# Overview of formation energy and density of states near the Fermi level for crystals that contain tin

For 13 crystals that contain tin, the table lists formation energy and density of states near the Fermi level. These are calculated values, obtained with r2SCAN in GPAW 26.7.0. The mean atomic mass follows from the formula alone and needs no calculation of this kind.

```
crystal,structure,mean atomic mass (u),formation energy (eV/atom),DOS within 0.2 eV of the Fermi level (states/eV per atom)
In4Cu5Sn,Cm,89.57,0.0717,0.276
Ca2SnPBr3,P4/mmm,67.08,-1.5520,0.076
Sn5Te4,I4/mmm,122.66,0.0017,0.377
TiSnSe4,Cmmm,80.41,-0.6711,0.199
CdSn2As2,R-3m,99.93,-0.0832,0.270
Ni3Sn2Bi2,C2/m,118.78,-0.0040,0.430
Ni3Cu3Sn2,R3m,75.52,-0.0080,0.436
SnC,P3m1,65.36,1.2397,0.207
In4Au3Sn2,P-3m1,143.07,-0.2376,0.334
Cu5PdSn2,Pmm2,82.70,-0.0823,0.294
SnPb,R-3m,162.95,0.1547,0.500
MgSnPb,Fmmm,116.74,0.0124,0.463
Ba3Al2Sn2,Immm,100.48,-0.6355,0.326
```

There is a general tendency for the mean atomic mass to be higher where the density of states near the Fermi level is higher. Ni3Cu3Sn2 goes against this: its density of states near the Fermi level is higher than that of CdSn2As2 (0.436 states/eV per atom against 0.270 states/eV per atom), yet its mean atomic mass is lower (75.52 u against 99.93 u). There's a further case with MgSnPb and In4Au3Sn2. Of the two, MgSnPb has the higher density of states near the Fermi level, 0.463 states/eV per atom compared with 0.334 states/eV per atom, but its mean atomic mass of 116.74 u is lower than the 143.07 u of In4Au3Sn2. Of all the crystals here, SnPb has the highest density of states near the Fermi level (0.500 states/eV per atom) and Ca2SnPBr3 the lowest (0.076 states/eV per atom). The density of states near the Fermi level hardly differs between Ni3Sn2Bi2 (0.430 states/eV per atom) and Ni3Cu3Sn2 (0.436 states/eV per atom), whereas the mean atomic mass does: 118.78 u for Ni3Sn2Bi2, 75.52 u for Ni3Cu3Sn2.